Crystals of space group Cmcm and their minimum direct gaps

We ran PBE calculations in CP2K on 12 crystals of space group Cmcm, and what you see in the table are the resulting minimum direct gaps. The structures weren't relaxed again. They had been relaxed with PBEsol before. The mean atomic mass isn't something we calculated. It follows directly from the formula.

```
crystal	minimum direct gap (eV)	mean atomic mass (u)
LiBF4	8.659	16
Li2SO4	6.575	16
Li2SeO4	3.747	22
K2CrO4	3.041	28
RbBF4	7.650	29
Li2TeO4	2.340	29
Al2SnO5	3.389	32
Ga2O3	1.495	37
TaSbO5	1.284	55
CdBiClO2	1.603	78
SrBiBrO2	3.481	82
Ag2S	1.149	83
```

If you sort by mean atomic mass, the minimum direct gap mostly goes down, so a higher mean atomic mass tends to come with a smaller minimum direct gap. If you compare SrBiBrO2 with Li2TeO4, it goes against the trend. SrBiBrO2 has the higher mean atomic mass (82 u against 29 u), and still its minimum direct gap (3.481 eV) is larger than that of Li2TeO4 (2.340 eV). Another case of the same kind is RbBF4 next to Li2SeO4. Here RbBF4 sits at 29 u in mean atomic mass and Li2SeO4 at 22 u, so RbBF4 is the one whose mean atomic mass is higher. Even so, RbBF4 has a minimum direct gap of 7.650 eV, which is larger than the 3.747 eV of Li2SeO4.